**Mean nearest-neighbour distance, density of states near the Fermi level and formation energy for a set of crystals that contain tin**

I ran PBEsol calculations in SIESTA for 11 crystals that contain tin, and the table below gives the mean nearest-neighbour distance, density of states near the Fermi level and formation energy that came out of them. The column with the mean atomic mass needs no calculation, as it is fixed by the formula.

```
crystal            mean atomic mass (u)  mean nearest-neighbour distance (Å)  DOS within 0.2 eV of the Fermi level (states/eV per atom)  formation energy (eV/atom)
ZnCdSnO3 (Imm2)                      57                                2.121                                                        0.1                      -1.115
ZrSnS4 (Cmmm)                        56                                2.524                                                        0.1                      -0.936
Ni3AuSn4 (C2/m)                     106                                2.557                                                        0.5                      -0.177
ZrSnSe4 (Cmmm)                       88                                2.665                                                        0.2                      -0.693
LiRh2Sn (Heusler)                    83                                2.666                                                        0.3                      -0.509
In2CuSn2 (C2/c)                     106                                2.731                                                        0.4                       0.016
Pd3Sn (Fm-3m)                       109                                2.740                                                        0.4                      -0.470
Li4InAgSn2 (R-3m)                    61                                2.777                                                        0.3                      -0.346
LiAg5Sn2 (Pm)                        98                                2.894                                                        0.3                      -0.143
AgSn2Pb2 (Ccc2)                     152                                2.922                                                        0.5                       0.043
AgSn (CsCl type)                    113                                3.034                                                        0.3                       0.063
```

No crystal in the table has a mean nearest-neighbour distance above that of AgSn, which is 3.034 Å, or below that of ZnCdSnO3, which is 2.121 Å. The mean nearest-neighbour distance and the formation energy broadly go together here, so that a larger mean nearest-neighbour distance usually comes with a higher formation energy. LiRh2Sn and Ni3AuSn4 go against the trend. With a mean nearest-neighbour distance of 2.666 Å, LiRh2Sn lies above Ni3AuSn4 at 2.557 Å, while its formation energy is lower, at -0.509 eV/atom against -0.177 eV/atom. A further case is Li4InAgSn2 set against In2CuSn2. Even though the mean nearest-neighbour distance of Li4InAgSn2 (2.777 Å) is larger than that of In2CuSn2 (2.731 Å), its formation energy is lower, at -0.346 eV/atom compared with 0.016 eV/atom for In2CuSn2. For ZrSnS4 and Ni3AuSn4 the mean nearest-neighbour distance is nearly the same, 2.524 Å against 2.557 Å, whereas the formation energy differs markedly, -0.936 eV/atom against -0.177 eV/atom.